This page collects the change in volume per atom, substitution energy and density of states near the Fermi level of 9 lead-doped crystals, as calculated with PBE in the unnamed plane-wave code.

| crystal | crystal structure | defect | change in volume (%) | substitution energy (eV) | DOS within 0.4 eV of the Fermi level (states/eV per atom) |
|---|---|---|---|---|---|
| Ti2SeS | Imm2 | Pb-doped, cell of 32 atoms | 4.5 | 4.654 | 0.501 |
| Zr7HfN8 | C2/m | Pb-doped, cell of 32 atoms | 2.7 | 6.744 | 0.330 |
| Al5Mo | R-3c | Pb-doped, cell of 36 atoms | 2.3 | 2.512 | 0.296 |
| AlGaInBSb4 | Cm | Pb-doped, cell of 32 atoms | 2.3 | 0.892 | 0.151 |
| Mg2AgPd | P4/mmm | Pb-doped, cell of 32 atoms | 2.2 | 0.530 | 0.329 |
| TiTaAl8 | P2/m | Pb-doped, cell of 40 atoms | 1.9 | 1.444 | 0.530 |
| La3Ga2In3Tl | P3 | Pb-doped, cell of 27 atoms | 1.8 | 0.176 | 0.631 |
| Mg5Al3 | Amm2 | Pb-doped, cell of 64 atoms | 1.2 | 0.140 | 0.433 |
| Ta6In5 | P6_3/mmc | Pb-doped, cell of 44 atoms | 0.2 | 0.664 | 0.494 |

On the whole, crystals with a larger change in volume per atom also have a higher substitution energy, though the trend is not strict. This does not hold for Pb-doped La3Ga2In3Tl and Pb-doped Ta6In5. The change in volume per atom of Pb-doped La3Ga2In3Tl is larger (1.8 % against 0.2 %), but its substitution energy of 0.176 eV is lower than the 0.664 eV of Pb-doped Ta6In5. Of the crystals in the table, 3 contain indium. Their mean change in volume per atom is 1.4 %, while that of the others is 2.5 %.

These are neutral defects. Their energies assume that atoms are exchanged with the pure elements.